Comparison of crystals of three elements by volume per atom, Fermi velocity and density of states near the Fermi level

The table lists volume per atom, Fermi velocity and density of states near the Fermi level for 7 crystals of three elements, calculated with PBE+D2 in Quantum ESPRESSO.

```
crystal  structure  volume per atom (Å³)  mean Fermi velocity (×10⁵ m/s)  DOS within 0.2 eV of the Fermi level (states/eV per atom)
V2CN        P4/mmm                   8.8                           4.514                                                       0.66
InNiPd2      F-43m                  15.3                           4.912                                                       0.55
Co2PI        P-6m2                  15.4                           3.102                                                       0.75
Ni2SbAs      P-6m2                  15.6                           5.921                                                       0.52
ScTiCu2     P4/mmm                  15.9                           2.433                                                       1.09
Ni2PI        P-6m2                  16.5                           3.468                                                       0.82
CdSnAs2       R-3m                  21.9                           7.916                                                       0.53
```

Sorting by density of states near the Fermi level roughly reverses the order by Fermi velocity: the higher the density of states near the Fermi level, the lower the Fermi velocity, on the whole. Exceptions exist, among them Ni2PI and Co2PI. The density of states near the Fermi level of Ni2PI is higher (0.82 states/eV per atom versus 0.75 states/eV per atom), while its Fermi velocity is higher (3.468 ×10⁵ m/s versus 3.102 ×10⁵ m/s). The Fermi velocity ranges from 2.433 ×10⁵ m/s for ScTiCu2 to 7.916 ×10⁵ m/s for CdSnAs2.